### Formation energy and band gap of crystals that contain scandium

For 7 crystals that contain scandium, the formation energy and band gap were calculated with PBEsol, using VASP. The results are given in the following table. The mean atomic mass requires no calculation of the kind described here. It is fixed by the formula.

```
crystal,structure,formation energy (eV/atom),mean atomic mass (u),band gap (eV)
MgSc4CdS8,F-43m,-1.705,40.93,1.09
YScAl3N5,Imm2,-1.392,28.48,0.94
Sc2ZnCuSi4,P-4m2,-0.469,41.40,0.00
MgScInC,P-6m2,-0.181,49.02,0.00
YScIn4As5N,P3m1,-0.293,81.81,0.00
ScCo3B2,P6/mmm,-0.610,40.56,0.00
NaScPd6O8,Pm-3,-1.157,52.15,0.00
```

As a tendency, the crystals whose band gap is larger show a lower formation energy. Of all entries, MgScInC has the highest formation energy (-0.181 eV/atom) and MgSc4CdS8 the lowest (-1.705 eV/atom). It is known that PBEsol usually underestimates band gaps relative to measurement. Whether each of these crystals can actually be prepared is not established by such calculations. Some are known only as computed structures.